**How point defects in crystals that contain hafnium differ in substitution energy, change in volume per atom and distance to the site's neighbours**

For 15 point defects in crystals that contain hafnium, the substitution energy, change in volume per atom and distance to the site's neighbours shown below come from calculations with PBE+D3(BJ), run in the unnamed code.

```
crystal	crystal structure	defect	substitution energy (eV)	change in volume (%)	mean distance to neighbours (Å)
HfNbS4	P-3m1	V-doped, cell of 24 atoms	0.7	-0.5	2.438
Hf4SeS7	P3m1	P-doped, cell of 36 atoms	2.7	-1.3	2.530
Hf3WSe8	Pmm2	S-doped, cell of 24 atoms	-0.6	-0.7	2.534
Zr2Hf3Se10	P-3m1	P-doped, cell of 45 atoms	1.8	-1.3	2.543
Hf3TiSe3S5	P3m1	Nb-doped, cell of 48 atoms	1.0	-0.1	2.552
Hf2SeS3	P3m1	Cl-doped, cell of 24 atoms	0.0	-0.4	2.649
ZrHfSe2S2	P3m1	As-doped, cell of 24 atoms	2.6	-0.9	2.651
HfTiCl8	P2	Se-doped, cell of 30 atoms	2.6	0.1	2.657
HfSeS	P-3m1	As-doped, cell of 48 atoms	2.0	-0.5	2.658
Hf2TiSe6	P-3m1	Sc-doped, cell of 36 atoms	-0.8	0.9	2.664
HfS2	CdI2 type	Cl-doped, cell of 27 atoms	-0.1	-0.1	2.672
ZrHfS4	P2/m	Cl-doped, +2% biaxial strain in the (100) plane, cell of 24 atoms	-0.2	0.5	2.727
ZrHfTe2Se2	P3m1	I-doped, cell of 24 atoms	0.3	1.4	2.945
HfSe2	CdI2 type	Bi-doped, cell of 27 atoms	2.7	0.4	3.002
ZrHf2Se6	C2/m	Bi-doped, cell of 54 atoms	2.7	0.4	3.033
```

As a rule, change in volume per atom and distance to the site's neighbours rise together in this table. Not every pair fits. With a change in volume per atom of -0.5 %, V-doped HfNbS4 is ahead of P-doped Zr2Hf3Se10 at -1.3 %, but its distance to the site's neighbours of 2.438 Å is smaller than the 2.543 Å of P-doped Zr2Hf3Se10. Only neutral defects are considered, and the energies count atoms as exchanged with the pure elements.